### Crystals that contain strontium: calculated formation energy, band gap on the k-point mesh, maximum atomic spin moment and volume per atom

The table below lists the formation energy, band gap on the k-point mesh, maximum atomic spin moment and volume per atom of 11 crystals that contain strontium, calculated with PBE+U in VASP. A gap below 0.1 eV counts as zero.

\begin{tabular}{lrrrr}
\hline
crystal & formation energy (eV/atom) & gap on the k-point mesh (eV) & max. spin moment of an atom (μB) & volume per atom (Å³) \\
\hline
Sr2EuAl2As4 (C2/c) & -0.969 & 0.98 & 6.73 & 27.3 \\
SrMn2CoO6 (C2/m) & -2.026 & 0.00 & 3.66 & 11.1 \\
Sr5Cr3Ni2O14 (C2/m) & -2.302 & 0.81 & 2.00 & 13.3 \\
Sr5CrCo2O10 (Cm) & -2.500 & 0.57 & 2.90 & 14.4 \\
Sr5Cr3Fe2O14 (P-3m1) & -2.501 & 0.00 & 4.21 & 13.7 \\
NaSrV2O6 (P4/mmm) & -2.586 & 0.00 & 0.68 & 11.3 \\
Sr4V2AgO9 (Fmm2) & -2.656 & 0.00 & 0.65 & 14.1 \\
SrYNiO4 (Pnma) & -2.678 & 0.00 & 1.33 & 12.8 \\
Sr5V2Cr3O14 (P1) & -2.821 & 0.98 & 2.86 & 13.8 \\
Sr4VO6 (R-3c) & -2.988 & 1.72 & 0.98 & 15.1 \\
Sr3V2O8 (R-3m) & -3.021 & 3.72 & 0.00 & 14.7 \\
\hline
\end{tabular}

The maximum atomic spin moment ranges from 0.00 μB for Sr3V2O8 to 6.73 μB for Sr2EuAl2As4. Crystals with a higher formation energy tend to have a larger maximum atomic spin moment as well, though not without exceptions. NaSrV2O6 goes against the trend when set beside Sr5V2Cr3O14. Its formation energy is higher, -2.586 eV/atom against -2.821 eV/atom, while its maximum atomic spin moment is smaller, 0.68 μB against 2.86 μB. Likewise, Sr5Cr3Ni2O14 has a higher formation energy than Sr5Cr3Fe2O14 (-2.302 eV/atom and -2.501 eV/atom), and yet the maximum atomic spin moment is smaller for Sr5Cr3Ni2O14, with 2.00 μB as opposed to 4.21 μB for Sr5Cr3Fe2O14.